For 9 crystals of space group P4/mmm that contain selenium, the table gives the Poisson's ratio, mean nearest-neighbour distance, bulk modulus and elastic constant C13 as PET-MAD-S 1.6 calculations in UPET 0.3.1 yield them.

```
crystal        Poisson's ratio  mean nearest-neighbour distance (Å)  bulk modulus (GPa)  C13 (GPa)
SrLi4Se2Cl2              0.327                               2.5872                26.4       16.6
MgSnTeSe                 0.252                               2.9697                48.7       16.7
CdSnTeSe                 0.282                               2.9915                50.6       21.3
HgPbSe2                  0.302                               2.9889                52.5       29.4
Ge2TeSe                  0.227                               2.9072                55.8        9.2
Hg3PtTeSe3               0.358                               2.8360                65.5       44.8
NaSc2AgTe2Se2            0.287                               2.8805                65.9       32.2
Cd3PtTeSe3               0.335                               2.8157                74.1       41.2
NaSc2AgSe4               0.267                               2.7180                81.3       49.5
```

Of all entries, NaSc2AgSe4 shows the highest bulk modulus (81.3 GPa), while SrLi4Se2Cl2 shows the lowest (26.4 GPa). The bulk modulus and the elastic constant C13 mostly rise together in this table. Compare Ge2TeSe with MgSnTeSe: the bulk modulus of Ge2TeSe, 55.8 GPa, exceeds that of MgSnTeSe, 48.7 GPa, yet the elastic constant C13 of Ge2TeSe, 9.2 GPa, is lower than the 16.7 GPa of MgSnTeSe. Calculations like these do not establish that every crystal here can be made. Several exist only on paper.